Calculations with rev-vdW-DF2 in VASP 6.6.1 provide the density of states near the Fermi level, volume per atom and maximum atomic spin moment of the 7 crystals of three elements gathered in the table below.

```
crystal  structure  DOS within 0.2 eV of the Fermi level (states/eV per atom)  volume per atom (Å³)  max. spin moment of an atom (μB)
MnPtBi    P4_2/mmc                                                       0.52                 22.03                             4.022
MnPtSn    P4_2/mmc                                                       0.52                 20.06                             3.905
CrPTe3        C2/m                                                       0.36                 26.96                             2.810
NbFeS4       P-6m2                                                       0.70                 17.58                             1.393
AlFe3C       Pm-3m                                                       1.00                 10.44                             1.065
ReSnSe4      P-3m1                                                       0.47                 23.22                             0.869
CdNiO4        Amm2                                                       0.51                 10.72                             0.164
```

The highest density of states near the Fermi level in the table belongs to AlFe3C and the lowest to CrPTe3, the two values being 1.00 states/eV per atom and 0.36 states/eV per atom. The volume per atom broadly moves against the density of states near the Fermi level, so that crystals whose density of states near the Fermi level is higher tend to have a volume per atom that is smaller. The tendency does not hold everywhere. Compared with CdNiO4, MnPtBi has the higher density of states near the Fermi level (0.52 states/eV per atom against 0.51 states/eV per atom) but a volume per atom that is larger, 22.03 Å³ against 10.72 Å³.